Crystals of space group P31m that contain carbon: density, lattice parameter a and formation energy

We ran MACE-MPA-0 calculations in MACE on 8 crystals of space group P31m that contain carbon, and what you see in the table are the resulting density, lattice parameter a and formation energy. The mean atomic mass column is just worked out from the formula of each crystal.

```
crystal	density (g/cm³)	mean atomic mass (u)	a (Å)	formation energy (eV/atom)
Hf3WMo2C3N3	12.100	82.44	5.265	-0.56
TiW3Si2C6	8.442	60.64	5.558	0.17
HfV2Si3C6	5.214	36.39	5.568	-0.10
Si6GeC5	3.413	25.10	5.641	0.03
Si3Ge2PbC6	5.596	42.40	5.671	0.32
HfTi2Si3C6	4.914	35.88	5.748	-0.12
Si3GePb2C6	6.515	53.61	5.800	0.54
GePb6C5	9.164	114.66	6.728	1.26
```

Now compare formation energy with lattice parameter a: crystals with a higher formation energy mostly have a larger lattice parameter a too. Against the trend, TiW3Si2C6 has a higher formation energy than HfTi2Si3C6, 0.17 eV/atom against -0.12 eV/atom, and a lattice parameter a that is smaller, 5.558 Å against 5.748 Å. The 3 crystals that contain lead have a mean lattice parameter a of 6.066 Å, and the rest have one of 5.556 Å. For lattice parameter a, the two ends are GePb6C5 at 6.728 Å and Hf3WMo2C3N3 at 5.265 Å.